Crystals of four elements: effective electron mass, mean nearest-neighbour distance and minimum direct gap

This table gives 9 crystals of four elements with their effective electron mass, mean nearest-neighbour distance and minimum direct gap, calculated in VASP with r2SCAN.

| crystal | electron mass (mₑ) | mean nearest-neighbour distance (Å) | minimum direct gap (eV) |
|---|---|---|---|
| Sn2Pb3Se4S (Cm) | 0.14 | 2.90 | 0.27 |
| Cd3Hg3SeS5 (P3m1) | 0.06 | 2.57 | 0.34 |
| Sc2GeTe2Se2 (Imm2) | 0.48 | 2.70 | 0.72 |
| Al3SbAsP (Cm) | 0.33 | 2.44 | 1.16 |
| AlGa2Ag3S6 (P31c) | 0.38 | 2.42 | 1.68 |
| Mg2GaAgSe4 (Pmn2_1) | 0.18 | 2.48 | 2.06 |
| Ba3Nb2SnO9 (P6_3/mmc) | 1.21 | 2.16 | 2.24 |
| LiZr2AlO6 (Pmm2) | 0.57 | 1.97 | 2.87 |
| Si2GeSnO8 (C2/m) | 0.33 | 1.82 | 3.45 |

Crystals with a larger minimum direct gap mostly have a smaller mean nearest-neighbour distance, with some exceptions. Compare Sc2GeTe2Se2 and Cd3Hg3SeS5. Sc2GeTe2Se2 has a larger minimum direct gap (0.72 eV vs 0.34 eV), but its mean nearest-neighbour distance is larger: 2.70 Å vs 2.57 Å. The largest mean nearest-neighbour distance belongs to Sn2Pb3Se4S (2.90 Å), the smallest mean nearest-neighbour distance to Si2GeSnO8 (1.82 Å).